What follows is a table of 9 crystals of space group P6/mmm that contain copper together with their density and lattice parameter a, each value calculated with SevenNet-0 in SevenNet.

```
crystal   density (g/cm³)  a (Å)
CaCu5               6.527   5.09
SrScCu10            7.090   5.04
LaCu2               7.163   4.36
YCu5                7.529   5.04
CuSn                7.756   5.38
SrGdCu10            7.834   5.14
LaCu5               8.001   5.16
GdCu5               8.689   5.07
ThCu2H2             9.692   4.20
```

Among all entries, CuSn shows the largest lattice parameter a and ThCu2H2 the smallest lattice parameter a, with values of 5.38 Å and 4.20 Å respectively. Sorting the table by density does not bring the lattice parameter a into any recognisable order.